Calculated values of band gap and formation energy follow for 10 crystals that contain sulfur. Method: PBEsol. Program: Quantum ESPRESSO.

```
crystal	structure	band gap (eV)	formation energy (eV/atom)
Cu8SeSO2	F-43m	1.179	-0.14
Mg2GeSnS6	R3	1.080	-0.75
Be3HgSe2S2	R3m	0.437	-0.66
MnCd2S3	Imm2	0.407	-0.57
Hg3PbS4	R3m	0.213	-0.20
Pb5Se2S3	R-3m	0.173	-0.55
Ca3MnReS7	I4mm	0.000	-1.04
Nb2CS	P6_3/mmc	0.000	-0.95
NiPtS2	P-3m1	0.000	-0.19
HgPt2S3	P-3m1	0.000	-0.42
```

In this set, the band gap does not follow the formation energy in any clear way.